### Computed minimum optical phonon frequency and mean nearest-neighbour distance for a set of crystals of space group Pmmm

The following table collects minimum optical phonon frequency and mean nearest-neighbour distance for 10 crystals of space group Pmmm. These are calculated values, obtained with MACE-MPA-0 using MACE. We should keep in mind that the mean atomic mass is taken from the formula. It is not a calculated result.

\begin{tabular}{lrrr}
\hline
crystal & min. optical phonon at Γ (cm⁻¹) & mean atomic mass (u) & mean nearest-neighbour distance (Å) \\
\hline
VAlB4 & 158.6 & 20.19 & 1.924 \\
Lu2CoRuC2 & 69.7 & 88.99 & 2.033 \\
Ti2SiGe & 59.1 & 49.11 & 2.608 \\
CoAgW2 & 48.6 & 133.62 & 2.613 \\
ZrHfNb2N4 & -61.3 & 63.94 & 2.221 \\
Ba2LaAg3O7 & -70.2 & 65.32 & 2.246 \\
Ti3WSi2Ge2 & -72.7 & 66.11 & 2.587 \\
AlCuRh & -105.0 & 64.48 & 2.442 \\
AlCuIr & -108.7 & 94.25 & 2.459 \\
Cr4CN3 & -129.2 & 32.75 & 2.000 \\
\hline
\end{tabular}

No clear connection between the minimum optical phonon frequency and the mean atomic mass can be seen among the crystals listed. A negative entry in this phonon table should be read as an imaginary frequency. Where such a frequency appears, the structure is not stable in the form shown.